## Table of linear thermal expansion coefficient at 300 K, longitudinal speed of sound and Young's modulus for crystals that contain silicon

Here we collect 13 crystals that contain silicon and list their linear thermal expansion coefficient at 300 K, longitudinal speed of sound and Young's modulus. All values were calculated with PET-OMAD-S, using UPET.

\begin{tabular}{lrrr}
\hline
crystal & linear thermal expansion at 300 K (×10⁻⁶/K) & longitudinal speed of sound (km/s) & Young's modulus (GPa) \\
\hline
SiC (Imm2) & 3.05 & 10.6 & 282.39 \\
ZrSiO4 (I4\_1/a) & 4.64 & 8.5 & 278.25 \\
FeSi (CsCl type) & 10.03 & 7.7 & 319.93 \\
ScSi (Cmcm) & 9.28 & 7.5 & 170.69 \\
TiRu4Si3 (Im-3m) & 8.14 & 6.9 & 325.88 \\
ZrFe2Si2 (I4/mmm) & 8.00 & 6.8 & 216.39 \\
SiSn3C4 (P-43m) & 3.67 & 6.5 & 220.23 \\
VRuSi (half-Heusler) & 8.15 & 6.2 & 110.11 \\
SrCo2Si2 (I4/mmm) & 10.49 & 5.7 & 165.04 \\
Ni4Si3Ge (R3) & 14.83 & 5.5 & 99.05 \\
Ca2Si (Pnma) & 19.51 & 5.5 & 57.41 \\
ZrPtSi (Pnma) & 8.62 & 5.3 & 238.20 \\
Ba2Si (Pnma) & 18.64 & 3.0 & 33.91 \\
\hline
\end{tabular}

The Young's modulus runs from 33.91 GPa for Ba2Si up to 325.88 GPa for TiRu4Si3. In most cases, going to a crystal with a higher longitudinal speed of sound also brings a higher Young's modulus. The tendency does not hold everywhere. Take VRuSi and ZrPtSi: VRuSi has the higher longitudinal speed of sound, 6.2 km/s against 5.3 km/s, but its Young's modulus of 110.11 GPa is lower than the 238.20 GPa of ZrPtSi. Look also at ZrSiO4 and TiRu4Si3. The longitudinal speed of sound is higher for ZrSiO4, with 8.5 km/s against 6.9 km/s for TiRu4Si3. The Young's modulus of ZrSiO4, however, is lower: 278.25 GPa for ZrSiO4 against 325.88 GPa for TiRu4Si3.